# Minimum optical phonon frequency, maximum zone-centre phonon frequency without LO shift, volume per atom and density of crystals of three elements

The following table covers 15 crystals of three elements and gives their minimum optical phonon frequency, maximum zone-centre phonon frequency without LO shift, volume per atom and density as calculated with MACE-MPA-0 in MACE 0.3.16.

```
crystal    structure  min. optical phonon at Γ (cm⁻¹)  max. phonon at Γ, no LO shift (cm⁻¹)  volume per atom (Å³)  density (g/cm³)
ZrHf3N4         Pmmm                            88.27                                   479                11.801           12.009
YAlO3           C2/m                          -130.77                                   740                12.122            4.490
NiCuIr          P3m1                            96.15                                   239                12.678           13.729
Fe2Co3Pd3       Pmmm                           104.74                                   215                13.181            9.570
Pd3PtSi4        Amm2                            82.01                                   342                14.183            9.171
TiAl2Rh       P4/mmm                            85.23                                   336                14.851            5.723
CrW2O9          Cmmm                          -464.38                                   884                14.942            5.220
TiVSi2        P4/mmm                            26.12                                   380                15.009            4.287
NiAu2Pt         P2/m                            19.68                                   188                15.770           17.051
Li2InCu        F-43m                           122.80                                   373                15.985            4.993
GdScSi4        I-4m2                            30.49                                   467                18.010            4.833
Li4HgP2         R-3m                            29.30                                   356                19.236            3.580
Ta4PBr          P4mm                            49.35                                   231                19.753           11.695
CuAg3Au8        C222                           -43.36                                   197                20.309           13.375
As2Te2O       P4/nmm                          -245.61                                   295                22.836            6.123
```

A higher density usually goes with a lower maximum zone-centre phonon frequency without LO shift in this set. Compare ZrHf3N4 and TiAl2Rh. The density of ZrHf3N4 is higher, 12.009 g/cm³ against 5.723 g/cm³, yet its maximum zone-centre phonon frequency without LO shift of 479 cm⁻¹ is higher than the 336 cm⁻¹ of TiAl2Rh. Read negative entries in this phonon table as imaginary frequencies. Where one appears, the structure does not hold as a stable form.